**Comparing work function, density of states near the Fermi level and surface energy across films that contain palladium**

The table gives calculated work function, density of states near the Fermi level and surface energy for 7 films that contain palladium. The calculations were done in Quantum ESPRESSO 7.5 at the LDA level.

<table>
<tr><th>crystal</th><th>crystal structure</th><th>film</th><th>work function (eV)</th><th>DOS within 0.2 eV of the Fermi level (states/eV per atom)</th><th>surface energy (J/m²)</th></tr>
<tr><td>InPd3(111)</td><td>Cu3Au type</td><td>6.8 Å</td><td>5.075</td><td>0.8</td><td>1.531</td></tr>
<tr><td>Pd4S(100)</td><td>P-42_1c</td><td>10.1 Å</td><td>5.194</td><td>0.8</td><td>1.904</td></tr>
<tr><td>AuPd(11-20)</td><td>R-3m</td><td>8.4 Å</td><td>5.462</td><td>1.0</td><td>1.907</td></tr>
<tr><td>HgPd(110)</td><td>P4/mmm</td><td>12.7 Å</td><td>4.875</td><td>0.3</td><td>1.199</td></tr>
<tr><td>Cu3PdAs2(001)</td><td>P-4m2</td><td>17.7 Å</td><td>5.021</td><td>0.4</td><td>0.985</td></tr>
<tr><td>Pd3Ir(10-10)</td><td>P-3m1</td><td>4.7 Å</td><td>5.654</td><td>1.4</td><td>2.027</td></tr>
<tr><td>PdAs2(001)</td><td>Pa-3</td><td>8.9 Å</td><td>5.135</td><td>0.4</td><td>1.091</td></tr>
</table>

Most of the time, the crystals whose work function is larger are also the ones whose density of states near the Fermi level is higher. This does not hold for PdAs2(001) and InPd3(111), though: the work function of PdAs2(001) is larger (5.135 eV compared with 5.075 eV), yet its density of states near the Fermi level is lower than that of InPd3(111) (0.4 states/eV per atom compared with 0.8 states/eV per atom). The largest work function we found belongs to Pd3Ir(10-10), at 5.654 eV. The smallest belongs to HgPd(110), at 4.875 eV.